# The mean nearest-neighbour distance and work function of films with (001) faces that contain germanium from calculation

Each row of the table is one of 10 films with (001) faces that contain germanium. The columns give the mean nearest-neighbour distance and work function. All entries were obtained with PBE in CP2K 2026.2.

```
crystal          crystal structure                     film  mean nearest-neighbour distance (Å)  work function (eV)
GeO2(001)                 I4_1/amd                   11.4 Å                                 1.91                6.90
CoPtSiGe(001)                 P2_1                   11.0 Å                                 2.38                5.23
PtGe(001)                     Pnma                   12.3 Å                                 2.52                4.60
Ni4Si3Ge(001)                    –  11 Å, Ge at the surface                                 2.29                4.57
HfGe2(001)                    Cmcm                    3.8 Å                                 2.65                4.32
Hf3Nb2Ge10(001)                  –   9 Å, Nb at the surface                                 2.66                4.23
Zr2Hf3Ge10(001)                  –   9 Å, Zr at the surface                                 2.68                4.03
TaW2Si2Ge(001)                   –  12 Å, Ta at the surface                                 2.63                3.62
TiNiGe(001)                   Pnma                   10.6 Å                                 2.46                3.61
Lu2Hf3Ge10(001)                  –   9 Å, Lu at the surface                                 2.70                3.55
```

Crystals with a larger work function mostly have a smaller mean nearest-neighbour distance. HfGe2(001) and TiNiGe(001) go against this tendency. HfGe2(001) has the larger work function, 4.32 eV against 3.61 eV. Yet its mean nearest-neighbour distance is larger, 2.65 Å against 2.46 Å. A further exception involves Hf3Nb2Ge10(001) and TaW2Si2Ge(001). The work function is 4.23 eV for Hf3Nb2Ge10(001) and 3.62 eV for TaW2Si2Ge(001). So Hf3Nb2Ge10(001) has the larger work function. Its mean nearest-neighbour distance of 2.66 Å is nevertheless larger than the 2.63 Å of TaW2Si2Ge(001).